**Calculated substitution energy and density of states near the Fermi level of copper-doped crystals**

Calculations with r2SCAN in GPAW provided the substitution energy and density of states near the Fermi level for the 7 copper-doped crystals in the following table.

| crystal | crystal structure | defect | substitution energy (eV) | DOS within 0.4 eV of the Fermi level (states/eV per atom) |
|---|---|---|---|---|
| CsCo2As2 | I4/mmm | Cu-doped, cell of 25 atoms | 0.84 | 0.59 |
| MnB2 | P6/mmm | Cu-doped, cell of 24 atoms | 2.55 | 0.19 |
| Fe3O4 | Fd-3m | Cu-doped, cell of 28 atoms | 1.58 | 0.34 |
| RuReB4 | P-6m2 | Cu-doped, cell of 24 atoms | 2.33 | 0.19 |
| TiCrP | P-62m | Cu-doped, cell of 27 atoms | 0.58 | 0.51 |
| LiPd2Sn | Heusler | Cu-doped, cell of 32 atoms | 1.06 | 0.36 |
| Al2PtRu | Heusler | Cu-doped, cell of 32 atoms | 2.02 | 0.30 |

Of all entries, Cu-doped MnB2 has the highest substitution energy (2.55 eV) and Cu-doped TiCrP the lowest (0.58 eV). Crystals with a higher substitution energy mostly have a lower density of states near the Fermi level. This does not hold for Cu-doped CsCo2As2 and Cu-doped TiCrP. The substitution energy of Cu-doped CsCo2As2 is higher (0.84 eV against 0.58 eV), while its density of states near the Fermi level is higher (0.59 states/eV per atom against 0.51 states/eV per atom). All defects here carry no charge. Their energies refer to atoms exchanged with the pure elements.